Results for the density of states near the Fermi level, formation energy and volume per atom of crystals of space group P-62m

Using VASP and PBE, we determined the density of states near the Fermi level, formation energy and volume per atom of 10 crystals of space group P-62m. The table summarizes these results.

| crystal | DOS within 0.2 eV of the Fermi level (states/eV per atom) | formation energy (eV/atom) | volume per atom (Å³) |
|---|---|---|---|
| LiCuSi | 0.329 | -0.11 | 14.06 |
| Ru6Si2Ge | 0.890 | -0.17 | 13.97 |
| NiReP | 0.541 | -0.28 | 12.09 |
| Ti6Sn2B | 0.670 | -0.42 | 17.00 |
| NbWSi | 0.385 | -0.44 | 15.57 |
| TiReGe | 0.237 | -0.45 | 15.25 |
| NbCrSi | 0.552 | -0.51 | 14.05 |
| YGaSn | 0.445 | -0.53 | 23.73 |
| Hf3As2S3 | 0.157 | -1.09 | 20.58 |
| Hf3P2S3 | 0.147 | -1.13 | 19.43 |

A larger volume per atom was, as a rule, accompanied by a lower formation energy. Against this tendency, the volume per atom of Ti6Sn2B (17.00 Å³) exceeded that of NbCrSi (14.05 Å³), while the formation energy of Ti6Sn2B, at -0.42 eV/atom, was higher than that of NbCrSi, at -0.51 eV/atom. The mean volume per atom was 14.41 Å³ among the 4 crystals that contain silicon and 18.01 Å³ among the others. The densities reported here were probably slightly too low, since PBE usually yields volumes slightly larger than measured.